## Data brief on crystals of space group I-4m2: minimum direct gap and density

The table lists 9 crystals of space group I-4m2 with their minimum direct gap and density. I calculated all values with r2SCAN in VASP 6.6.1.

\begin{tabular}{lrr}
\hline
crystal & minimum direct gap (eV) & density (g/cm³) \\
\hline
YAlIn2N4 & 0.64 & 6.80 \\
Si2C3 & 1.93 & 3.25 \\
Al2InAsP2 & 2.12 & 3.69 \\
AlIn2N3 & 0.87 & 6.04 \\
Al4GaAs3N2 & 1.41 & 4.16 \\
SiPbO4 & 1.22 & 6.84 \\
Zn4CdO5 & 0.70 & 5.95 \\
B3AsN2 & 1.41 & 4.57 \\
Ga3SbAs2 & 0.42 & 5.38 \\
\hline
\end{tabular}

- The highest density in the table belongs to SiPbO4, at 6.84 g/cm³, and the lowest to Si2C3, at 3.25 g/cm³.
- I see a tendency for a higher density to go with a smaller minimum direct gap. It is not without exceptions.
- SiPbO4 and Ga3SbAs2 do not fit the tendency. With 6.84 g/cm³ against 5.38 g/cm³, SiPbO4 has the higher density, while its minimum direct gap of 1.22 eV is larger than the 0.42 eV of Ga3SbAs2.

Whether each crystal here can actually be made is beyond what these calculations show. Some exist only on paper.